For this report I calculated the distance to the site's neighbours and change in volume per atom of 8 point defects in crystals that contain nickel with MACE-MPA-0, using MACE 0.3.16, and the results are collected in the table.

```
crystal     crystal structure    defect  mean distance to neighbours (Å)  change in volume (%)
MnNiGe               P6_3/mmc  16.7% Au                           2.7336                 4.872
CoNi3Si8                Pm-3m  12.5% As                           2.4197                 2.749
MnNiCu2As2             P2_1/m    25% Sb                           2.7359                 2.071
ThInNi                  P-62m  16.7% Pt                           3.0191                 1.499
Fe2Ni3Pt3                P4mm  16.7% Cu                           2.6338                 0.478
Fe5Ni4Pt                 P2/m  12.5% Cu                           2.5902                 0.460
NiCu3Pt                   R3m  4.76% Mn                           2.6555                 0.457
ZrNi2             cubic Laves    25% Ti                           2.8715                -2.365
```

For these crystals, knowing the change in volume per atom does not tell me much about the distance to the site's neighbours. At the top of the range for distance to the site's neighbours is ThInNi with 16.7% Pt with 3.0191 Å, and at the bottom is CoNi3Si8 with 12.5% As with 2.4197 Å.